**Films with (010) faces: surface energy and mean nearest-neighbour distance**

The table lists the surface energy and mean nearest-neighbour distance of 9 films with (010) faces, as calculated with MACE-MPA-0 in MACE.

```
crystal        crystal structure    film  surface energy (J/m²)  mean nearest-neighbour distance (Å)
Ti5Nb(010)                    Cm   5.7 Å                    1.8                               2.6796
Cu2PdSn(010)              P2_1/m   6.6 Å                    0.8                               2.6420
WSiGe(010)                  Cmcm  16.1 Å                    1.7                               2.5955
NiPtGe2(010)              Pmc2_1  11.9 Å                    1.3                               2.4227
Au2S3(010)                  Fdd2  10.8 Å                    0.4                               2.3676
La2LuYO6(010)                 Cm   7.6 Å                    1.0                               2.2203
TaNbCN(010)                   Cm   4.5 Å                    2.4                               2.0986
Hf3TiO8(010)                Immm  10.1 Å                    0.9                               1.9771
HfTiO4(010)             P2_12_12   5.1 Å                    0.9                               1.8802
```

The highest surface energy in the table is found for TaNbCN(010) (2.4 J/m²), the lowest for Au2S3(010) (0.4 J/m²). Sorting by the mean nearest-neighbour distance does not bring the surface energy into any recognisable order.